Below are 13 crystals that contain lithium. For each, the density, formation energy and elastic constant C11 were calculated with MACE-MPA-0, using MACE 0.3.16.

```
crystal      structure  density (g/cm³)  formation energy (eV/atom)  C11 (GPa)
LiZnFe2As2        P4mm             6.40                     -0.2686     145.14
LiNi3C           Pm-3m             6.11                     -0.0959     318.85
LiTi2Te4        spinel             5.24                     -0.7483      53.34
LiGaNiCl6        P-31c             3.25                     -1.0855      65.63
Li9Sn4        P6_3/mmc             3.61                     -0.3764      54.45
Li9Si4        P6_3/mmc             1.47                     -0.2473      82.08
LiGa3As2Se2      P-4m2             4.57                     -0.6248      92.64
Li2ScTaIr4        R-3m            14.22                     -0.5745     300.00
Li2BiPO6            R3             5.39                     -1.7419     214.25
LiNi8           I4/mmm             8.01                      0.0100     294.47
LiInS2             R3m             3.67                     -0.8634      81.97
Li2LaSn        Heusler             5.25                     -0.4859     109.25
Li7AgO4           R-3m             2.26                     -1.4450      77.80
```

At the top of the range lies LiNi3C, with an elastic constant C11 of 318.85 GPa. At the bottom lies LiTi2Te4, with 53.34 GPa. Crystals with a higher density tend to have a higher elastic constant C11 as well. The rule is not strict. LiTi2Te4 is an exception. Its density is higher than that of Li9Si4 (5.24 g/cm³ against 1.47 g/cm³). Yet its elastic constant C11, 53.34 GPa, is lower than that of Li9Si4, 82.08 GPa. Of the crystals listed, 3 contain nickel. Their mean elastic constant C11 is 226.32 GPa. The mean for the remainder is 121.09 GPa.